## The volume per atom and band gap of crystals of three elements from calculation

I calculated the volume per atom and band gap of 11 crystals of three elements with r2SCAN, using the unnamed code, and collect the results in the table below. The mean atomic mass follows from the formula and does not depend on the calculations.

```
crystal            volume per atom (Å³)  mean atomic mass (u)  band gap (eV)
Y5AuTe4 (I4/m)                   29.020                   115          0.000
SrHgBr3 (R3c)                    35.841                   106          0.000
In3Cu3Sn2 (P4mm)                 19.969                    97          0.000
HfTa5C6 (P-3m1)                  11.306                    96          0.000
TaNbGe4 (F222)                   16.250                    94          0.000
ZrSnS3 (R3m)                     26.335                    61          1.034
Si4Ge3Sn (Pm-3m)                 18.881                    56          0.000
Co2PtO4 (Imma)                   11.072                    54          0.374
Si5SnC2 (Cm)                     15.221                    35          0.000
AsNO (I2_12_12_1)                14.793                    35          2.859
Li3VO4 (Pmn2_1)                  10.468                    17          4.450
```

As a rule, though not without exception, a crystal with a larger volume per atom also has a higher mean atomic mass here. I find a departure from this tendency in Si4Ge3Sn and HfTa5C6. The volume per atom is 18.881 Å³ for Si4Ge3Sn and 11.306 Å³ for HfTa5C6, so it is larger for Si4Ge3Sn, yet the mean atomic mass of Si4Ge3Sn, 56 u, is lower than the 96 u of HfTa5C6. In this set, the volume per atom is largest for SrHgBr3 and smallest for Li3VO4, at 35.841 Å³ and 10.468 Å³ respectively.